## Density of states near the Fermi level and maximum atomic spin moment for point defects in crystals that contain iron

The table below lists the density of states near the Fermi level and maximum atomic spin moment of 7 point defects in crystals that contain iron, all calculated with optB86b-vdW in VASP. A relaxation with PBEsol preceded these calculations and provided the crystal structures.

| crystal | crystal structure | defect | DOS within 0.4 eV of the Fermi level (states/eV per atom) | max. spin moment of an atom (μB) |
|---|---|---|---|---|
| FeNi | C2 | 16.7% Co | 1.0 | 2.58 |
| TiFeH2 | Cmmm | 25% Al | 0.6 | 1.14 |
| FeNiPt2 | P4/mmm | 25% Co | 1.1 | 3.05 |
| Fe11Si5 | Pm-3m | Ge-doped, cell of 32 atoms | 0.8 | 2.54 |
| NaFe4Sb12 | Im-3 | 12.5% Ni | 0.7 | 0.76 |
| Fe | hcp | Cu-doped, cell of 36 atoms | 1.3 | 0.27 |
| Fe3Pt | Cu3Au type | 25% Pb | 1.2 | 2.46 |

The largest maximum atomic spin moment in the table is that of FeNiPt2 with 25% Co, at 3.05 μB. At the other end stands Cu-doped Fe, with 0.27 μB. Comparing the density of states near the Fermi level and the maximum atomic spin moment column, we find no clear trend between them.